# Table of mean nearest-neighbour distance, formation energy and density for crystals that contain tellurium

The table below lists the mean nearest-neighbour distance, formation energy and density of 9 crystals that contain tellurium, calculated with LDA in CP2K.

```
crystal        structure  mean nearest-neighbour distance (Å)  formation energy (eV/atom)  density (g/cm³)
Bi3SbTe6             R3m                                 3.07                       -0.18            7.692
Bi2Sb2Te3Se3         R3m                                 2.97                       -0.24            7.262
ScGeBiTe4          I-4m2                                 2.90                       -0.40            6.563
Ge2BiSbTe2Se3         Cm                                 2.68                       -0.13            6.555
Cd5Te4S             Imm2                                 2.68                       -0.41            5.825
Mo4Te3              R-3m                                 2.65                        0.47            9.445
Cd4TeSe2S             Cm                                 2.59                       -0.50            5.660
AlInTeSe              Pm                                 2.55                       -0.47            4.999
Ga2TeS2           I4_1md                                 2.33                       -0.65            4.520
```

- Of all entries, Ga2TeS2 has the lowest formation energy at -0.65 eV/atom, and Mo4Te3 the highest at 0.47 eV/atom.
- Taken as a whole, the table shows a tendency for the formation energy to be higher in crystals whose density is higher.
- Not every pair follows the pattern. For Bi2Sb2Te3Se3 and Ge2BiSbTe2Se3, the densities are 7.262 g/cm³ and 6.555 g/cm³, so Bi2Sb2Te3Se3 has the higher density, yet the formation energies are -0.24 eV/atom and -0.13 eV/atom, and the formation energy of Bi2Sb2Te3Se3 is the lower one.
- Among the 3 crystals that contain sulfur, the formation energy averages -0.52 eV/atom, while the others average -0.16 eV/atom.